We report here the formation energy, density and mean nearest-neighbour distance of 13 crystals that contain boron. Each value comes from an r2SCAN+D4 calculation run in VASP 6.6.1.

\begin{tabular}{lrrrr}
\hline
crystal & structure & formation energy (eV/atom) & density (g/cm³) & mean nearest-neighbour distance (Å) \\
\hline
AgBO2 & I-42d & -1.618 & 6.8 & 1.7228 \\
InB3Sb4 & P-43m & 0.466 & 6.0 & 2.3971 \\
GaBSb2 & P-4m2 & 0.205 & 5.9 & 2.4114 \\
GaBAs2 & P-4m2 & -0.091 & 5.4 & 2.2089 \\
GaBN2 & P-4m2 & -0.727 & 5.4 & 1.7056 \\
InB3N4 & P-43m & -0.355 & 5.3 & 1.7074 \\
GaBAsP & P3m1 & -0.054 & 4.6 & 2.1543 \\
GaBP2 & P-4m2 & -0.282 & 3.8 & 2.1057 \\
B6As & R-3m & -0.213 & 3.6 & 1.7801 \\
AlB2AsP2 & I-4m2 & -0.265 & 3.4 & 2.0826 \\
B12AsP & R3m & -0.268 & 3.1 & 1.7700 \\
LiBO2 & I-42d & -2.638 & 2.9 & 1.5958 \\
B6P & R-3m & -0.332 & 2.6 & 1.7601 \\
\hline
\end{tabular}

Of all entries, LiBO2 shows the lowest formation energy, -2.638 eV/atom, and InB3Sb4 the highest, 0.466 eV/atom. There is a general tendency for the mean nearest-neighbour distance to be larger in crystals whose formation energy is higher. Not every pair follows the rule. For B6As the formation energy is -0.213 eV/atom and for GaBP2 it is -0.282 eV/atom, yet the mean nearest-neighbour distance of B6As (1.7801 Å) is smaller than that of GaBP2 (2.1057 Å).